For each of 12 crystals of space group R-3m, the shear modulus and c-axis lattice thermal conductivity at 300 K were calculated with PBEsol, using VASP, and are entered in the table.

```
crystal    shear modulus (GPa)  c-axis lattice thermal conductivity at 300 K (W/(m K))
CsLaTe2                  14.38                                                       1
Sr2PI                    19.50                                                       1
Sr2PBr                   20.42                                                       1
TlBiTe2                  20.93                                                       1
Ca2AsI                   21.08                                                       1
YTlSe2                   26.10                                                       1
Li4BrN                   28.40                                                       3
RbLuS2                   30.95                                                       3
MgCdSe2                  36.44                                                       2
NaSbN2                   75.52                                                       5
MgZnO2                   85.97                                                       9
ScGaIn2N4               105.67                                                       3
```

Of all entries, ScGaIn2N4 shows the highest shear modulus (105.67 GPa) and CsLaTe2 the lowest (14.38 GPa). The c-axis lattice thermal conductivity at 300 K broadly follows the shear modulus: a higher shear modulus usually comes with a higher c-axis lattice thermal conductivity at 300 K. The trend fails for MgCdSe2 and Li4BrN. Although the shear modulus of MgCdSe2 is higher (36.44 GPa, against 28.40 GPa), its c-axis lattice thermal conductivity at 300 K is lower, at 2 W/(m K) against 3 W/(m K).